## Current results on band gaps for crystals of space group P3m1

In this round I calculated band gaps for 6 crystals of space group P3m1 using FLEUR with revPBE, and I list the values here. I did not relax the structures in this step. They come from an earlier relaxation with r2SCAN. The mean atomic mass column is taken from the formulas and not from any of the runs.

```
crystal   mean atomic mass (u)  band gap (eV)
Ru3Mo                    99.79            0.0
HfTiAsC                  78.32            0.0
GaGePbH                  87.64            0.0
AlGa3Sb4                 90.40            0.2
BaGaGeH                  70.17            0.3
SrGaGeH                  57.75            0.6
```

I see a general tendency for a higher mean atomic mass to go with a smaller band gap. The trend does not hold for AlGa3Sb4 and HfTiAsC. Although the mean atomic mass of AlGa3Sb4 is higher (90.40 u compared with 78.32 u), its band gap of 0.2 eV is larger than the 0.0 eV of HfTiAsC. The mean band gap differs between the two groups, at 0.3 eV for the 3 crystals that contain germanium and 0.1 eV for all others. With revPBE, calculated band gaps usually come out smaller than the measured values.